### Results for crystals of space group I-4: volume per atom and band gap

Calculations with r2SCAN in the unnamed code provided the volume per atom and band gap of 7 crystals of space group I-4, which are listed in the table below.

| crystal | volume per atom (Å³) | band gap (eV) |
|---|---|---|
| MnCuAgSnSe4 | 25.29 | 0.00 |
| AlIn2SbN4 | 14.86 | 0.24 |
| AlGaCu2Se4 | 21.72 | 0.98 |
| Li2HgSiSe4 | 24.42 | 2.37 |
| SrHfTiPbO6 | 12.91 | 2.95 |
| ScAl2InN4 | 12.50 | 3.03 |
| Al4GaN5 | 10.61 | 3.96 |

For most pairs of crystals, the one with the larger volume per atom has the smaller band gap. The trend does not hold for Li2HgSiSe4 and AlIn2SbN4. Although the volume per atom of Li2HgSiSe4 is larger, at 24.42 Å³ compared with 14.86 Å³, its band gap is larger: 2.37 eV against 0.24 eV.

The calculations say nothing about whether these crystals can all be made. Some of them exist only on paper.